# Worked example: mean nearest-neighbour distance and formation energy for crystals of space group Imm2 that contain phosphorus

This exercise uses calculated data for 9 crystals of space group Imm2 that contain phosphorus. The table gives mean nearest-neighbour distance and formation energy, obtained with PET-OMat-S in UPET. Note on the mass column: it comes from the formula alone, not from the calculations.

<table>
<tr><th>crystal</th><th>mean nearest-neighbour distance (Å)</th><th>mean atomic mass (u)</th><th>formation energy (eV/atom)</th></tr>
<tr><td>Ga3PN2</td><td>2.0415</td><td>44.7</td><td>-0.33</td></tr>
<tr><td>GaSb2AsP2</td><td>2.5758</td><td>75.0</td><td>0.20</td></tr>
<tr><td>TaNbAsP</td><td>2.5665</td><td>94.9</td><td>-0.77</td></tr>
<tr><td>In7Sb4P3</td><td>2.7228</td><td>98.8</td><td>-0.12</td></tr>
<tr><td>TaCrP2</td><td>2.4124</td><td>73.7</td><td>-0.58</td></tr>
<tr><td>Al2InAs2P</td><td>2.4760</td><td>58.3</td><td>-0.41</td></tr>
<tr><td>Ga5As3P2</td><td>2.4194</td><td>63.5</td><td>-0.36</td></tr>
<tr><td>Al4In4Bi4AsP3</td><td>2.5807</td><td>98.2</td><td>-0.09</td></tr>
<tr><td>HfVAsP</td><td>2.5238</td><td>83.8</td><td>-0.72</td></tr>
</table>

The largest mean nearest-neighbour distance in the table belongs to In7Sb4P3, at 2.7228 Å. The smallest belongs to Ga3PN2, at 2.0415 Å. Compare any two crystals in the table. In most cases, the one with the larger mean nearest-neighbour distance also has the higher mean atomic mass. Al2InAs2P and TaCrP2 run against this tendency. Although Al2InAs2P has the larger mean nearest-neighbour distance (2.4760 Å, compared with 2.4124 Å for TaCrP2), its mean atomic mass of 58.3 u is lower than the 73.7 u of TaCrP2. Compare GaSb2AsP2 and Al4In4Bi4AsP3. Their mean nearest-neighbour distances are nearly equal, 2.5758 Å and 2.5807 Å. Their mean atomic masses differ clearly, 75.0 u against 98.2 u.